So what we're looking at is minimum direct gap and electron affinity for 18 films with (11-20) faces, all calculated with PBEsol+D3(BJ) in GPAW 26.7.0. Before these calculations, the crystal structures had already been relaxed with PBEsol.

| crystal | crystal structure | film | minimum direct gap (eV) | electron affinity (eV) |
|---|---|---|---|---|
| In2TeC(11-20) | R3m | 7.9 Å | 0.8 | 4.065 |
| Si3SnC4(11-20) | P3m1 | 8.0 Å | 0.4 | 4.734 |
| AlAs(11-20) | wurtzite | 10.0 Å | 1.7 | 3.838 |
| ZnS(11-20) | wurtzite | 5.7 Å | 2.8 | 3.438 |
| ZnHgS2(11-20) | P3m1 | 7.9 Å | 1.6 | 4.369 |
| GaCuSO(11-20) | P3m1 | 3.5 Å | 1.8 | 3.699 |
| Ga4Sb2AsP(11-20) | – | 8 Å, P at the surface | 1.0 | 3.909 |
| ZnSiN2(11-20) | P3m1 | 6.1 Å | 1.3 | 4.109 |
| In2SbP(11-20) | R3m | 4.4 Å | 1.7 | 3.474 |
| AlGaO3(11-20) | R3c | 9.8 Å | 2.3 | 4.835 |
| In20Sb2As3P15(11-20) | – | 10 Å, Sb at the surface | 1.0 | 4.043 |
| Li2BrF(11-20) | – | 8 Å, F at the surface | 4.9 | 1.475 |
| AlGaPN(11-20) | P3m1 | 3.5 Å | 2.5 | 3.174 |
| MgZnTe2(11-20) | P3m1 | 11.0 Å | 2.1 | 3.456 |
| AlGaSbAs(11-20) | R3m | 10.5 Å | 0.6 | 4.368 |
| Li2IBr(11-20) | – | 8 Å, I at the surface | 4.6 | 2.243 |
| AgBiPI(11-20) | R3m | 8.1 Å | 1.0 | 4.196 |
| Al2PN(11-20) | R3m | 3.4 Å | 2.8 | 3.273 |

Among these crystals, AlGaO3(11-20) has the largest electron affinity, 4.835 eV, while Li2BrF(11-20) has the smallest, 1.475 eV. A crystal with a larger electron affinity here usually has a smaller minimum direct gap, though it isn't a strict rule. If you compare AlGaO3(11-20) with Ga4Sb2AsP(11-20), it goes against the trend. AlGaO3(11-20) has the larger electron affinity (4.835 eV against 3.909 eV), and still its minimum direct gap (2.3 eV) is larger than that of Ga4Sb2AsP(11-20) (1.0 eV).